Crystals of space group P4/mmm: Fermi velocity and density of states near the Fermi level

For 9 crystals of space group P4/mmm I ran vdW-DF calculations in SIESTA to get the Fermi velocity and density of states near the Fermi level. The values are in the table. Geometries: relaxed earlier with PBEsol, then kept fixed for these calculations. Unlike the other columns, the mean atomic mass is not computed but read off the formula.

```
crystal  mean Fermi velocity (×10⁵ m/s)  DOS within 0.2 eV of the Fermi level (states/eV per atom)  mean atomic mass (u)
CoPd                              3.280                                                      1.229                 82.68
Ti2ZnAg                           3.165                                                      1.101                 67.25
Ti2ZnPd                           2.578                                                      1.059                 66.88
Ti2ZnPt                           2.858                                                      1.004                 89.05
FeNi                              4.713                                                      0.602                 57.27
ZnTlPt2                           5.345                                                      0.455                164.98
LaZnPt2                           6.390                                                      0.402                148.61
ZnAgPt2                           9.752                                                      0.315                140.85
ZnCdPt2                          10.949                                                      0.218                141.99
```

The Fermi velocity of ZnCdPt2, 10.949 ×10⁵ m/s, is the highest Fermi velocity here, while that of Ti2ZnPd, 2.578 ×10⁵ m/s, is the lowest Fermi velocity. As a rough rule, a higher Fermi velocity comes with a lower density of states near the Fermi level in these crystals. Compare CoPd and Ti2ZnPd. The Fermi velocity of CoPd is higher (3.280 ×10⁵ m/s against 2.578 ×10⁵ m/s), and still its density of states near the Fermi level is higher (1.229 states/eV per atom against 1.059 states/eV per atom).